### Crystals that contain magnesium: band gap and maximum zone-centre phonon frequency without LO shift

Below are LDA results for 8 crystals that contain magnesium. The calculations were run in SIESTA 5.4.2 and give the band gap and maximum zone-centre phonon frequency without LO shift of each crystal.

| crystal | band gap (eV) | max. phonon at Γ, no LO shift (cm⁻¹) |
|---|---|---|
| YMg (CsCl type) | 0.00 | 238 |
| MgSn (rock salt) | 0.00 | 210 |
| MgPtSb (half-Heusler) | 0.00 | 237 |
| MgCdTeSe (Pmm2) | 1.27 | 278 |
| MgAgHBr2 (Pmmm) | 2.01 | 1724 |
| CaMgS2 (P4/mmm) | 2.01 | 330 |
| MgZnO2 (Cm) | 2.07 | 576 |
| Mg4SiSnO8 (F-43m) | 3.19 | 796 |

- The maximum zone-centre phonon frequency without LO shift of MgAgHBr2 is the highest in this set, at 1724 cm⁻¹. At the other end, MgSn has a maximum zone-centre phonon frequency without LO shift of 210 cm⁻¹.
- In this table, maximum zone-centre phonon frequency without LO shift and band gap mostly rise together. A few crystals may depart from this.
- The trend does not hold for MgAgHBr2 and MgZnO2. MgAgHBr2 has a higher maximum zone-centre phonon frequency without LO shift than MgZnO2 (1724 cm⁻¹ and 576 cm⁻¹). Its band gap of 2.01 eV is still smaller than the 2.07 eV of MgZnO2.

The band gaps in this study come from LDA. Such band gaps are usually smaller than measured ones.